## Crystals of space group P-43m and their formation energy and mean nearest-neighbour distance

I ran PET-MAD-S 1.6 calculations in UPET for 14 crystals of space group P-43m. The table gives their formation energy and mean nearest-neighbour distance. The mean atomic mass was not calculated. It is read off from the formula of each crystal.

\begin{tabular}{lrrr}
\hline
crystal & formation energy (eV/atom) & mean atomic mass (u) & mean nearest-neighbour distance (Å) \\
\hline
LiAlF4 & -3.5286 & 18 & 1.721 \\
LiBF4 & -3.1435 & 16 & 1.496 \\
Ca4Cl5F3 & -3.1124 & 33 & 2.715 \\
LiGaF4 & -2.9084 & 25 & 1.791 \\
ScAl3N4 & -1.6105 & 23 & 1.934 \\
K4SnS4 & -1.1815 & 45 & 2.766 \\
Y4Sb2Te3 & -0.9940 & 109 & 3.020 \\
VCu3S4 & -0.7377 & 46 & 2.240 \\
GaAl3As4 & -0.5702 & 56 & 2.458 \\
Li4Zn4Sb3P & -0.4751 & 57 & 2.585 \\
Ga3BP4 & -0.3779 & 43 & 2.160 \\
In4Sb3P & -0.2369 & 107 & 2.691 \\
In4P3N & -0.2133 & 71 & 2.353 \\
Si3Ge4Pb & 0.1275 & 73 & 2.465 \\
\hline
\end{tabular}

The largest mean nearest-neighbour distance belongs to Y4Sb2Te3, with 3.020 Å. The smallest belongs to LiBF4, with 1.496 Å. Crystals with a higher mean atomic mass mostly have a larger mean nearest-neighbour distance as well. It is a tendency, not a strict rule. In4P3N is one case that doesn't fit. Its mean atomic mass of 71 u is higher than the 33 u of Ca4Cl5F3. Its mean nearest-neighbour distance of 2.353 Å is smaller than the 2.715 Å of Ca4Cl5F3. Only one element changes along LiBF4 1.496 Å, LiAlF4 1.721 Å, LiGaF4 1.791 Å, going down a group. The mean nearest-neighbour distance rises at each step.